**On the mean nearest-neighbour distance, minimum direct gap, electron affinity and ionisation energy of films that contain cadmium**

The table below collects the mean nearest-neighbour distance, minimum direct gap, electron affinity and ionisation energy of 7 films that contain cadmium, all of them calculated with r2SCAN in VASP.

```
crystal            crystal structure    film  mean nearest-neighbour distance (Å)  minimum direct gap (eV)  electron affinity (eV)  ionisation energy (eV)
CdF2(111)                   fluorite   9.3 Å                               2.3407                     4.17                    4.69                    8.61
MgZn2CdS4(010)                    Cm   7.8 Å                               2.3246                     3.03                    3.45                    6.49
CaCd2C3N6(010)                  C2/m  16.0 Å                               1.5085                     2.96                    2.53                    5.40
Cd2TeSe(11-20)                  P3m1   4.5 Å                               2.6327                     2.58                    3.39                    5.97
ZnCd2TeSe2(11-20)               P3m1   4.4 Å                               2.5173                     2.39                    3.48                    5.87
Cd5Te4S(11-20)                   R3m   9.0 Å                               2.7050                     1.80                    3.86                    5.66
Cd2Pb3Se5(010)                  C2/m  12.0 Å                               2.8057                     1.33                    3.54                    4.80
```

The largest mean nearest-neighbour distance in the table belongs to Cd2Pb3Se5(010) and the smallest to CaCd2C3N6(010), the two values being 2.8057 Å and 1.5085 Å. The mean nearest-neighbour distance broadly moves against the minimum direct gap, so that crystals whose minimum direct gap is larger tend to have a mean nearest-neighbour distance that is smaller. A departure from this tendency is seen for CdF2(111) and CaCd2C3N6(010). Of the two, CdF2(111) has the larger minimum direct gap, 4.17 eV compared with 2.96 eV, whereas its mean nearest-neighbour distance, 2.3407 Å, is larger than the 1.5085 Å of CaCd2C3N6(010).